**Calculated mean nearest-neighbour distance and density of crystals that contain sulfur**

For 14 crystals that contain sulfur, I calculated the mean nearest-neighbour distance and density with rev-vdW-DF2 in CP2K 2026.2. The results are in the table below.

```
crystal	structure	mean nearest-neighbour distance (Å)	density (g/cm³)
WTeS	R3m	2.540	8.8
PtSnSe3S	P3m1	2.621	7.0
Mg2CdS3	I-4m2	2.491	2.9
Zn3SnS4	P4/mmm	2.510	4.9
CaPb3S4	Pm-3m	2.983	6.2
Sn2SeS3	Pm	2.647	4.7
Cd3Se2S	Immm	2.790	6.5
WS3	P4/ncc	2.232	4.8
ZrPtSe3S	P3m1	2.579	6.7
Ca3PbS4	Pm-3m	2.894	3.9
ScS	rock salt	2.590	3.7
ZrTa2SnS8	P2	2.470	5.2
HgS	wurtzite	2.593	7.2
LuS	rock salt	2.669	9.0
```

There is no evident connection between the mean nearest-neighbour distance and the density among these crystals. Although the mean nearest-neighbour distance of ScS and that of HgS are almost equal, at 2.590 Å and 2.593 Å, their density differs clearly: 3.7 g/cm³ against 7.2 g/cm³. In the table, LuS has the highest density and Mg2CdS3 the lowest density, with values of 9.0 g/cm³ and 2.9 g/cm³ respectively.